For this exercise, the Young's modulus and elastic constant C11 of 7 crystals that contain zirconium were calculated with PBE, using ABINIT, and collected in the table below.

```
crystal                    Young's modulus (GPa)  C11 (GPa)
BaZrO3 (cubic perovskite)                  230.3     290.57
Ba2ZrHfO6 (P4/mmm)                         238.9     276.24
ZrCoAs (half-Heusler)                      206.1     269.09
ZrAl3 (Cu3Au type)                         162.9     178.07
ZrC (zinc blende)                          100.0     172.94
Sr2ZrHfO6 (P4/mmm)                         234.1     275.76
ZrCoP (half-Heusler)                       210.1     288.89
```

When the crystals were compared by Young's modulus and by elastic constant C11, a higher Young's modulus was mostly matched by a higher elastic constant C11. This did not hold for Ba2ZrHfO6 and BaZrO3. Although the Young's modulus was higher for Ba2ZrHfO6 (238.9 GPa) than for BaZrO3 (230.3 GPa), the elastic constant C11 of Ba2ZrHfO6 (276.24 GPa) was lower than that of BaZrO3 (290.57 GPa). We also recorded an exception for Sr2ZrHfO6 against ZrCoP. With Young's modulus values of 234.1 GPa and 210.1 GPa, Sr2ZrHfO6 was the one with the higher Young's modulus, but its elastic constant C11 (275.76 GPa) was lower than that of ZrCoP (288.89 GPa). Taking only the 3 crystals that contain oxygen, we obtained a mean elastic constant C11 of 280.86 GPa, compared with 227.25 GPa for all others. Reading down the column, we found the highest elastic constant C11 for BaZrO3 (290.57 GPa) and the lowest elastic constant C11 for ZrC (172.94 GPa).